## Band gap, work function and energy above the bulk of sheets that contain chlorine

Listed below are 6 sheets that contain chlorine with their band gap, work function and energy above the bulk, each worked out in VASP with PBE+D3(BJ).

| crystal | form | band gap (eV) | work function (eV) | energy above the bulk (J/m²) |
|---|---|---|---|---|
| NbBiCl | 3 layers | 0.000 | 3.75 | 0.49 |
| ZrCl | 3 layers | 0.000 | 3.83 | 0.33 |
| Sc4CCl4O | 2 layers | 0.000 | 4.35 | 0.31 |
| Nb3Cl8 | 3 layers | 0.000 | 4.58 | 0.30 |
| YCl | 3 layers | 0.000 | 4.77 | 0.24 |
| TiCl3 | single layer | 0.000 | 5.21 | 0.24 |

The energy above the bulk and the work function mostly pull in opposite directions here: a higher energy above the bulk usually comes with a smaller work function.